Selected crystals that contain phosphorus: calculated band gap, effective hole mass and formation energy

The table lists the band gap, effective hole mass and formation energy of 16 crystals that contain phosphorus, calculated with PBEsol in VASP.

| crystal | band gap (eV) | hole mass (mₑ) | formation energy (eV/atom) |
|---|---|---|---|
| Hg3PIO4 (P2_13) | 1.8 | 2.091 | -1.1227 |
| Li16Nb2P8O (R-3) | 1.8 | 1.181 | -0.8161 |
| AlP (wurtzite) | 1.8 | 0.436 | -0.5717 |
| Al2AsP (Ima2) | 1.1 | 0.294 | -0.4969 |
| BPC2 (P222_1) | 0.6 | 0.286 | 0.1797 |
| Al5GaSbAs3P2 (Cm) | 0.8 | 0.275 | -0.3619 |
| Al2GaAsP2 (Imm2) | 1.3 | 0.261 | -0.4692 |
| Al10Sb5As2P3 (Pm) | 0.5 | 0.260 | -0.2641 |
| Al3Ga2InAs3P3 (P1) | 1.1 | 0.204 | -0.3814 |
| AlGa6As4P3 (R3m) | 0.9 | 0.164 | -0.3599 |
| Ga2In3P5 (I-4m2) | 0.9 | 0.157 | -0.2591 |
| SrCdSn2P4 (I-4) | 0.3 | 0.156 | -0.2046 |
| InBSbP (R3m) | 0.4 | 0.152 | 0.1257 |
| Ga3SbP2 (I-4m2) | 0.4 | 0.121 | -0.2469 |
| Ga7As6P (R3m) | 0.6 | 0.091 | -0.3218 |
| Al4In6SbAs8P (P1) | 0.4 | 0.090 | -0.2570 |

The effective hole mass is largest for Hg3PIO4 and smallest for Al4In6SbAs8P, at 2.091 mₑ and 0.090 mₑ respectively. A larger effective hole mass mostly goes with a larger band gap in these crystals. A deviation: BPC2 has effective hole mass 0.286 mₑ and band gap 0.6 eV, while Al3Ga2InAs3P3 has effective hole mass 0.204 mₑ and band gap 1.1 eV. Although the effective hole mass of BPC2 is larger, its band gap is smaller. Al10Sb5As2P3 and Ga2In3P5 also depart from the tendency. Al10Sb5As2P3 has the larger effective hole mass (0.260 mₑ against 0.157 mₑ), but its band gap, 0.5 eV, is smaller than that of Ga2In3P5, 0.9 eV. Similar effective hole mass does not imply similar band gap: Al2GaAsP2 and Al10Sb5As2P3 have values of effective hole mass of 0.261 mₑ and 0.260 mₑ, yet values of band gap of 1.3 eV and 0.5 eV.